For this entry we calculated the density, formation energy and mean nearest-neighbour distance of 11 crystals that contain chlorine, using PET-MAD-S 1.6 as implemented in UPET 0.3.1. We list the mean atomic mass for reference only, since it comes from the formula and not from the calculations.

\begin{tabular}{lrrrrr}
\hline
crystal & structure & density (g/cm³) & formation energy (eV/atom) & mean nearest-neighbour distance (Å) & mean atomic mass (u) \\
\hline
Pb2SbCl & P3m1 & 6.418 & -0.49 & 3.0595 & 142.9 \\
Sr2Pb2Bi3Cl3 & Cm & 6.442 & -1.23 & 3.0363 & 132.3 \\
Cs2AuSbCl6 & P4/mmm & 4.143 & -1.37 & 2.8147 & 79.7 \\
La2Br3Cl3 & Pm & 4.445 & -2.63 & 3.0065 & 78.0 \\
NaAg4Cl5 & C2/m & 4.846 & -0.94 & 2.7799 & 63.2 \\
K2AgWCl6 & Fm-3m & 3.652 & -1.21 & 2.6777 & 58.3 \\
YZrHCl & R3m & 4.620 & -0.92 & 2.4383 & 54.1 \\
LiAgCl2 & R-3m & 3.995 & -1.36 & 2.6391 & 46.4 \\
Mg2SnPCl3 & P4/mmm & 3.171 & -1.21 & 2.7073 & 43.5 \\
SrMgCl4 & P4/mmm & 2.841 & -2.30 & 2.8382 & 42.3 \\
Li2NCl & P-6m2 & 2.037 & -1.15 & 2.1154 & 15.8 \\
\hline
\end{tabular}

No crystal in the table has a density above that of Sr2Pb2Bi3Cl3 (6.442 g/cm³) or below that of Li2NCl (2.037 g/cm³). If you sort by density, you will see the mean atomic mass climb along with it for most of the crystals, though not for every one. For NaAg4Cl5 and Cs2AuSbCl6 the rule breaks down. The density is 4.846 g/cm³ for NaAg4Cl5 and 4.143 g/cm³ for Cs2AuSbCl6, while the mean atomic mass is 63.2 u for NaAg4Cl5 and 79.7 u for Cs2AuSbCl6, so the mean atomic mass of NaAg4Cl5 is lower. For Cs2AuSbCl6 the atoms are heavier than for NaAg4Cl5, yet Cs2AuSbCl6 is less dense. The reason is that they take up more room, 32.0 Å³ per atom compared with 21.6 Å³, and density is mean atomic mass over volume per atom.